The densities given below for 14 crystals that contain boron were obtained from PBE calculations performed with the unnamed plane-wave code. We note that the mean atomic mass follows from the composition and was not computed.

| crystal | structure | density (g/cm³) | mean atomic mass (u) |
|---|---|---|---|
| BaTl3B | Pm-3m | 8.7 | 152 |
| IrB3 | I4/mmm | 11.1 | 56 |
| B3Sb2P | I4/mmm | 5.7 | 51 |
| B3As5 | P-6m2 | 5.3 | 51 |
| WSiB3 | cubic perovskite | 7.2 | 49 |
| WBO4 | P4/mmm | 8.3 | 43 |
| ZrB2 | I4/mmm | 5.7 | 38 |
| B5As2 | P6_3/mmc | 4.0 | 29 |
| ZrB4C | Amm2 | 4.6 | 24 |
| Al4B3P | Pm-3m | 2.7 | 21 |
| BP | P4_2/mnm | 2.8 | 21 |
| BP | NiAs type | 3.4 | 21 |
| Al2BN3 | I-4m2 | 3.3 | 18 |
| MnB6 | Cmmm | 3.7 | 17 |

Across the table, the density is highest for IrB3 (11.1 g/cm³) and lowest for Al4B3P (2.7 g/cm³). There is a broad tendency for the density to increase with the mean atomic mass: entries with a higher mean atomic mass mostly show a higher density. The trend does not hold for Al4B3P and MnB6. The mean atomic mass is higher for Al4B3P (21 u) than for MnB6 (17 u), but the density of Al4B3P, 2.7 g/cm³, is lower than the 3.7 g/cm³ of MnB6. The volume per atom is 13.0 Å³ for Al4B3P and 7.7 Å³ for MnB6. This difference outweighs the heavier atoms of Al4B3P, which is why Al4B3P is the less dense crystal, density being the ratio of mean atomic mass to volume per atom. Another such case involves B3Sb2P and WBO4. Here B3Sb2P has the higher mean atomic mass (51 u versus 43 u), whereas its density (5.7 g/cm³) is lower than that of WBO4 (8.3 g/cm³). Because density equals the mean atomic mass divided by the volume per atom, the larger volume per atom of B3Sb2P (14.8 Å³, compared with 8.6 Å³ for WBO4) makes it the less dense of the two, even though its atoms are heavier.